A table of minimum optical phonon frequency and band gap for crystals that contain phosphorus

Here we compare 15 crystals that contain phosphorus by their minimum optical phonon frequency and band gap. Every value comes from a PBE+D3(BJ) calculation in the unnamed code.

| crystal | min. optical phonon at Γ (cm⁻¹) | band gap (eV) |
|---|---|---|
| B4PN3 (P-6m2) | -496.0 | 0.3 |
| AlB5P6 (P-6m2) | -432.9 | 0.0 |
| PF5 (I4/m) | -410.1 | 6.0 |
| TaPBr8 (P2/m) | -85.3 | 0.3 |
| Sc2PBrCl2 (P2/m) | -54.8 | 1.3 |
| Lu2PBrCl2 (P2/m) | -52.9 | 1.8 |
| NbPF (P-6m2) | 20.4 | 0.0 |
| NbPI (P-6m2) | 22.9 | 0.0 |
| NbPBr (P-6m2) | 28.1 | 0.0 |
| AsPO4 (Pnma) | 40.2 | 4.7 |
| P4S3O3 (C2) | 42.2 | 2.0 |
| Cu2WP2Cl2 (Fmm2) | 53.2 | 0.2 |
| SiGeP2 (P3m1) | 78.5 | 1.0 |
| ZrP5 (Cmcm) | 80.7 | 0.0 |
| PtP2 (P-3m1) | 192.2 | 0.0 |

In these crystals, the minimum optical phonon frequency does not follow the band gap in any clear way.

In this table, a negative phonon frequency stands for an imaginary one. An imaginary frequency tells us that the structure is not stable in this form. Calculations like these say nothing about whether each crystal can be made, and some of the crystals are purely theoretical.